### Calculated values of volume per atom and density across crystals that contain selenium

For 10 crystals that contain selenium, the volume per atom and density were calculated with r2SCAN+rVV10 using VASP, and the results are collected in the table below. The mean atomic mass in the table is not a calculated result but follows directly from the chemical formula.

```
crystal	structure	volume per atom (Å³)	mean atomic mass (u)	density (g/cm³)
Mg2GeSe3	R-3m	26.0	59.69	3.81
ZrSe2	CdI2 type	25.7	83.06	5.36
CdSe	wurtzite	28.6	95.69	5.55
SnSe2	Pnnm	26.3	92.22	5.82
SnSe	Pnma	27.4	98.84	6.00
NbBSe4	F-43m	19.1	69.93	6.06
SnSe	rock salt	26.9	98.84	6.11
In3Se	Cu3Au type	26.2	105.86	6.72
PtSe2	CdI2 type	21.3	117.67	9.17
PtSe	zinc blende	22.2	137.03	10.23
```

As a rule, though not in every case, the density is higher where the mean atomic mass is higher. CdSe and NbBSe4 go against this tendency. CdSe has the higher mean atomic mass (95.69 u against 69.93 u), yet its density is lower (5.55 g/cm³ against 6.06 g/cm³). CdSe is the less dense of the two even though its atoms are heavier. The reason is that they take up more room, with a volume per atom of 28.6 Å³ against 19.1 Å³ for NbBSe4. In terms of density, the extremes are PtSe (10.23 g/cm³) and Mg2GeSe3 (3.81 g/cm³).